**Defect formation energy, maximum shift of a host atom and outward shift of the neighbours for a set of point defects in crystals that contain gallium**

The table lists 9 point defects in crystals that contain gallium with their defect formation energy, maximum shift of a host atom and outward shift of the neighbours. All values were calculated with PET-OMAD-S in UPET.

| crystal | crystal structure | defect | defect formation energy (eV) | max. shift of a host atom (Å) | mean outward shift of neighbours (Å) |
|---|---|---|---|---|---|
| Ga4Sb3P | P-43m | Ga vacancy, cell of 31 atoms | 1.965 | 0.43 | −0.34 |
| Ga3Bi2As | Imm2 | Bi-on-Ga antisite (next to 2 As and 2 Bi), cell of 30 atoms | 0.885 | 0.38 | 0.29 |
| Ga3SbAsP | P3m1 | As-on-P antisite, cell of 24 atoms | 0.055 | 0.06 | 0.06 |
| K2Ga3 | I4/mmm | Ga vacancy (4-fold site), cell of 29 atoms | 0.677 | 0.24 | −0.12 |
| GaInSb2 | R3m | Ga-on-In antisite (site 2 of 2), cell of 32 atoms | −0.125 | 0.16 | −0.12 |
| Ga2SbP | R3m | Sb vacancy (site 1 of 2), cell of 31 atoms | 2.171 | 0.96 | −0.39 |
| Ga4As3N | P-43m | As-on-Ga antisite, cell of 32 atoms | 1.234 | 0.50 | 0.50 |
| Ga2In2Sb3As | R3m | As-on-In antisite (site 2 of 2), cell of 32 atoms | 0.875 | 0.05 | −0.04 |
| Ga3Pt5 | Cmmm | Pt vacancy (next to 6 Ga and 7 Pt), cell of 31 atoms | 0.038 | 0.18 | −0.06 |

The maximum shift of a host atom and the defect formation energy tend to rise together. A larger maximum shift of a host atom usually comes with a higher defect formation energy. The As-on-In antisite in Ga2In2Sb3As and the Pt vacancy in Ga3Pt5 are a counterexample. With 0.18 Å against 0.05 Å, the Pt vacancy in Ga3Pt5 has the larger maximum shift of a host atom. But its defect formation energy is lower: 0.038 eV, against 0.875 eV for the As-on-In antisite in Ga2In2Sb3As. The defect energies refer to neutral defects. Atoms that are added or removed come from or go to the pure elements.